### Young's modulus, elastic constant C13, bulk modulus and elastic constant C33 of crystals of space group P4/mmm

For 21 crystals of space group P4/mmm, the Young's modulus, elastic constant C13, bulk modulus and elastic constant C33 were calculated with LDA. The calculations were done in VASP 6.6.1. The table shows the results.

```json
[
  {"crystal": "TlAg", "Young's modulus (GPa)": 12.5, "C13 (GPa)": 71.93, "bulk modulus (GPa)": 70.30, "C33 (GPa)": 79},
  {"crystal": "Mg3ZnSe4", "Young's modulus (GPa)": 116.8, "C13 (GPa)": 40.89, "bulk modulus (GPa)": 73.39, "C33 (GPa)": 138},
  {"crystal": "ZnHg", "Young's modulus (GPa)": 23.2, "C13 (GPa)": 68.27, "bulk modulus (GPa)": 77.04, "C33 (GPa)": 157},
  {"crystal": "Li5ScTeN2", "Young's modulus (GPa)": 88.2, "C13 (GPa)": 18.62, "bulk modulus (GPa)": 56.66, "C33 (GPa)": 160},
  {"crystal": "HfTi2Fe", "Young's modulus (GPa)": 155.7, "C13 (GPa)": 105.27, "bulk modulus (GPa)": 150.97, "C33 (GPa)": 208},
  {"crystal": "SrNbSeO2", "Young's modulus (GPa)": 155.9, "C13 (GPa)": 30.97, "bulk modulus (GPa)": 134.85, "C33 (GPa)": 220},
  {"crystal": "BaNbSO2", "Young's modulus (GPa)": 188.6, "C13 (GPa)": 47.92, "bulk modulus (GPa)": 146.53, "C33 (GPa)": 254},
  {"crystal": "Fe3Co2Ni", "Young's modulus (GPa)": 146.0, "C13 (GPa)": 226.56, "bulk modulus (GPa)": 240.56, "C33 (GPa)": 255},
  {"crystal": "Ba2TaAlO6", "Young's modulus (GPa)": 300.0, "C13 (GPa)": 114.64, "bulk modulus (GPa)": 185.08, "C33 (GPa)": 266},
  {"crystal": "TiSnPb2O6", "Young's modulus (GPa)": 246.8, "C13 (GPa)": 120.77, "bulk modulus (GPa)": 190.48, "C33 (GPa)": 321},
  {"crystal": "Ca2ZrPbO6", "Young's modulus (GPa)": 185.1, "C13 (GPa)": 77.99, "bulk modulus (GPa)": 160.78, "C33 (GPa)": 322},
  {"crystal": "BaCaSn2O6", "Young's modulus (GPa)": 232.8, "C13 (GPa)": 89.58, "bulk modulus (GPa)": 170.22, "C33 (GPa)": 329},
  {"crystal": "Ga2NiRu", "Young's modulus (GPa)": 231.7, "C13 (GPa)": 160.17, "bulk modulus (GPa)": 213.42, "C33 (GPa)": 334},
  {"crystal": "ScInN2", "Young's modulus (GPa)": 318.2, "C13 (GPa)": 135.22, "bulk modulus (GPa)": 208.93, "C33 (GPa)": 337},
  {"crystal": "Ca2TaAlO6", "Young's modulus (GPa)": 284.6, "C13 (GPa)": 100.93, "bulk modulus (GPa)": 202.28, "C33 (GPa)": 353},
  {"crystal": "ScGaN2", "Young's modulus (GPa)": 369.0, "C13 (GPa)": 140.48, "bulk modulus (GPa)": 223.70, "C33 (GPa)": 373},
  {"crystal": "Ba2TiRuO6", "Young's modulus (GPa)": 296.1, "C13 (GPa)": 127.62, "bulk modulus (GPa)": 202.22, "C33 (GPa)": 376},
  {"crystal": "Fe2CoNi", "Young's modulus (GPa)": 306.7, "C13 (GPa)": 182.56, "bulk modulus (GPa)": 221.23, "C33 (GPa)": 378},
  {"crystal": "YSc2GaN4", "Young's modulus (GPa)": 330.4, "C13 (GPa)": 128.17, "bulk modulus (GPa)": 201.32, "C33 (GPa)": 404},
  {"crystal": "IrRu", "Young's modulus (GPa)": 620.6, "C13 (GPa)": 260.91, "bulk modulus (GPa)": 390.54, "C33 (GPa)": 642},
  {"crystal": "W3MoO12", "Young's modulus (GPa)": 333.5, "C13 (GPa)": 49.01, "bulk modulus (GPa)": 253.03, "C33 (GPa)": 662}
]
```

In most cases, a higher bulk modulus goes with a higher elastic constant C13. One exception can be seen when W3MoO12 is compared with TiSnPb2O6. W3MoO12 has the higher bulk modulus, 253.03 GPa against 190.48 GPa. But its elastic constant C13 is lower, 49.01 GPa against 120.77 GPa. I split the table into two groups. The 3 crystals that contain nickel have a mean elastic constant C13 of 189.76 GPa. For the rest, the mean is 96.07 GPa.